Calculated change in volume per atom and distance to the site's neighbours for point defects in crystals that contain oxygen

Below are the change in volume per atom and distance to the site's neighbours of 16 point defects in crystals that contain oxygen. Each value was computed with SevenNet-l3i5+D3(BJ) in SevenNet 0.13.0.

\begin{tabular}{lrrrr}
\hline
crystal & crystal structure & defect & change in volume (\%) & mean distance to neighbours (Å) \\
\hline
BaTiO3 & Amm2 & Rb-doped, cell of 40 atoms & 0.285 & 2.8925 \\
Zn2CdO3 & R3 & Cl-doped, cell of 24 atoms & 5.426 & 2.5146 \\
ZrSnO4 & P-3m1 & P-doped, cell of 24 atoms & 1.937 & 2.4946 \\
La2O3 & P-3m1 & Er-doped, cell of 45 atoms & -1.071 & 2.4086 \\
Ba2ScTaO6 & Amm2 & 16.7\% P & 15.433 & 2.3843 \\
TaBiO4 & P-1 & Ge-doped, cell of 24 atoms & -1.678 & 2.3709 \\
CdH2O2 & P-3m1 & 16.7\% Ag & -0.069 & 2.3575 \\
Mg4ZnO5 & C2/m & As-doped, cell of 30 atoms & 8.005 & 2.3504 \\
NaNO2 & Imm2 & Zr-doped, cell of 32 atoms & -3.197 & 2.2260 \\
SiSn3O8 & Cmmm & F-doped, cell of 24 atoms & 3.385 & 2.1751 \\
HfTiO4 & Cm & 25\% Nb & 2.113 & 2.0504 \\
Li2ZrTeO6 & R3 & Nb-doped, cell of 40 atoms & 0.659 & 2.0112 \\
AlGaO3 & Cm & 16.7\% N & 1.255 & 1.9405 \\
ScAlCu2O4 & P-3m1 & N-doped, cell of 32 atoms & 0.577 & 1.8211 \\
Si3SnO8 & Cmmm & 3.12\% N & 0.536 & 1.8103 \\
Y2SiGeO7 & Cm & N-doped, cell of 33 atoms & 0.780 & 1.7412 \\
\hline
\end{tabular}

In this set of crystals, distance to the site's neighbours and change in volume per atom appear to be unrelated. No crystal in the table exceeds the change in volume per atom of Ba2ScTaO6 with 16.7% P, which is 15.433 %, and none falls below that of Zr-doped NaNO2, which is -3.197 %.